# Computed values of surface energy and mean nearest-neighbour distance for films with (010) faces

The table lists the surface energy and mean nearest-neighbour distance of 8 films with (010) faces, as calculated with EAM in LAMMPS.

| crystal | crystal structure | film | surface energy (J/m²) | mean nearest-neighbour distance (Å) |
|---|---|---|---|---|
| AgAu2(010) | Immm | 4.1 Å | 1.03 | 2.7434 |
| ZrTa(010) | Cmmm | 14.3 Å | 1.58 | 2.9218 |
| Ti2TaMo3(010) | Cmmm | 4.6 Å | 1.88 | 2.7311 |
| TiW(010) | Cmmm | 13.7 Å | 1.93 | 2.7625 |
| TaW(010) | Cmmm | 6.9 Å | 2.26 | 2.7569 |
| TaW3(010) | Cmmm | 9.0 Å | 2.40 | 2.7378 |
| W2Mo(010) | Fmmm | 11.1 Å | 2.43 | 2.7192 |
| CoNiPt(010) | Imm2 | 3.6 Å | 2.55 | 2.5419 |

Crystals with a larger mean nearest-neighbour distance tend to have a lower surface energy. Against this trend, the surface energy of TiW(010) (1.93 J/m²) is higher than that of AgAu2(010) (1.03 J/m²), even though the mean nearest-neighbour distance of TiW(010) (2.7625 Å) is larger than that of AgAu2(010) (2.7434 Å).